**Calculated lattice parameter a, band gap and effective hole mass of crystals of space group R-3 that contain oxygen**

We start with 6 crystals of space group R-3 that contain oxygen. Their lattice parameter a, band gap and effective hole mass were calculated with vdW-DF-cx in SIESTA 5.4.2, and the table shows the results.

```json
[
  {"crystal": "SiSn3O8", "a (Å)": 6.9846, "band gap (eV)": 0.8, "hole mass (mₑ)": 2.146},
  {"crystal": "TaSn2BiO6", "a (Å)": 6.1852, "band gap (eV)": 1.9, "hole mass (mₑ)": 0.553},
  {"crystal": "TaPb2BiO6", "a (Å)": 6.1278, "band gap (eV)": 1.9, "hole mass (mₑ)": 1.596},
  {"crystal": "Sr2TaBiO6", "a (Å)": 6.0307, "band gap (eV)": 2.4, "hole mass (mₑ)": 0.498},
  {"crystal": "LiVO3", "a (Å)": 4.9087, "band gap (eV)": 2.6, "hole mass (mₑ)": 1.869},
  {"crystal": "LiNbO3", "a (Å)": 5.2119, "band gap (eV)": 3.8, "hole mass (mₑ)": 1.769}
]
```

If you sort the table by lattice parameter a, you will find that a larger lattice parameter a generally means a smaller band gap. One exception is worth pointing out: LiNbO3 has a larger lattice parameter a than LiVO3 (5.2119 Å against 4.9087 Å), but its band gap is larger, 3.8 eV compared with 2.6 eV. The band gap ranges from 0.8 eV for SiSn3O8 up to 3.8 eV for LiNbO3. Calculations of this kind do not tell us whether all of these crystals can actually be made, and some of them exist only on paper.